For 10 point defects in crystals that contain barium, the table gives the maximum atomic spin moment and maximum gap near the Fermi level that the unnamed code yields at the HSE06 level. A relaxation with PBE precedes these calculations and fixes the structures.

```
crystal       crystal structure                                                                 defect  max. spin moment of an atom (μB)  max. gap near the Fermi level (eV)
BaTiO3                     Cmm2  Ti vacancy, +2.4% biaxial strain in the (110) plane, cell of 29 atoms                             0.586                                 2.2
BaSr2Ti3O9                P-3m1                                             Sb-doped, cell of 45 atoms                             0.113                                 3.3
Ba2ZrSnO6                 Fm-3m                                              N-doped, cell of 40 atoms                             0.680                                 3.8
Ba2BiSbCl2O4               Amm2                            Cl vacancy (21-fold site), cell of 29 atoms                             0.016                                 2.9
Ba2NaCu2AgO4                P-1                                             Pb-doped, cell of 30 atoms                             0.073                                 1.3
Ba3HfTi2O9                 Pmm2                             Ba vacancy (site 2 of 2), cell of 29 atoms                             0.668                                 2.4
Ba2SrTi3O9                 P4mm                             Ti vacancy (site 1 of 3), cell of 29 atoms                             0.638                                 1.0
Ba2TaAlO6                P4/mmm                                           Ta vacancy, cell of 39 atoms                             0.607                                 3.4
Ba2MnO3                    C2/c                                             Cr-doped, cell of 24 atoms                             3.908                                 2.1
BaZrO3                   I4/mcm                                             Sc-doped, cell of 30 atoms                             0.100                                 4.1
```

Sorting by the maximum gap near the Fermi level leaves the maximum atomic spin moment without any clear pattern.